# Films with (0001) faces: density of states near the Fermi level and work function

For 11 films with (0001) faces, the density of states near the Fermi level and work function were computed with PBE, using CP2K 2026.2. The results are given in the table. Before these calculations, the structures were relaxed with a different method, PBEsol.

\begin{tabular}{lrrrr}
\hline
crystal & crystal structure & film & DOS within 0.2 eV of the Fermi level (states/eV per atom) & work function (eV) \\
\hline
TiNb(0001) & – & 9 Å, Nb at the surface & 1.71 & 5.0 \\
Al2Cu2Ir(0001) & – & 10 Å, Ir at the surface & 0.59 & 4.8 \\
Cu3Sn(0001) & P6\_3/mmc & 6.4 Å & 0.39 & 4.6 \\
TaSi2(0001) & P6\_422 & 10.9 Å & 0.70 & 4.3 \\
CdAg3(0001) & P6\_3/mmc & 7.1 Å & 0.32 & 4.3 \\
NbSi2(0001) & P6\_222 & 10.9 Å & 0.75 & 4.2 \\
WPb2(0001) & P6\_222 & 12.6 Å & 0.70 & 4.2 \\
Ta3W2Mo10(0001) & – & 14 Å, W at the surface & 0.69 & 4.1 \\
TaWSi4(0001) & – & 9 Å, Ta at the surface & 0.66 & 4.0 \\
TiAg(0001) & – & 9 Å, Ag at the surface & 1.06 & 3.9 \\
BaPb3(0001) & R-3m & 14.3 Å & 0.44 & 3.2 \\
\hline
\end{tabular}

Of all the crystals listed, TiNb(0001) has the highest density of states near the Fermi level, at 1.71 states/eV per atom. The lowest value belongs to CdAg3(0001), at 0.32 states/eV per atom. In this table there is no clear relation between the density of states near the Fermi level and the work function.